In this example we consider 9 films that contain aluminium. For each of them the surface energy and work function were calculated at the PBE level using GPAW 26.7.0, and the results are collected in the following table.

| crystal | crystal structure | film | surface energy (J/m²) | work function (eV) |
|---|---|---|---|---|
| Al5GaAs6(100) | C2/m | 20.0 Å | 0.5 | 4.68 |
| Al4CuIr(100) | I422 | 12.2 Å | 1.5 | 4.25 |
| MgAl2(100) | Cmcm | 6.2 Å | 0.9 | 4.11 |
| Al2CuRu(110) | Cmme | 6.5 Å | 1.6 | 4.66 |
| Al3InCu2(110) | Fmm2 | 6.5 Å | 0.8 | 4.37 |
| AlNiCu(100) | I4mm | 5.9 Å | 1.8 | 4.31 |
| AlAu(010) | P2_1/m | 5.2 Å | 1.0 | 4.27 |
| AlFe3(110) | Fm-3m | 6.1 Å | 2.1 | 4.69 |
| Al2Co(10-10) | P-3m1 | 9.5 Å | 1.1 | 4.19 |

If we compare work function and surface energy, no consistent pattern emerges in this set.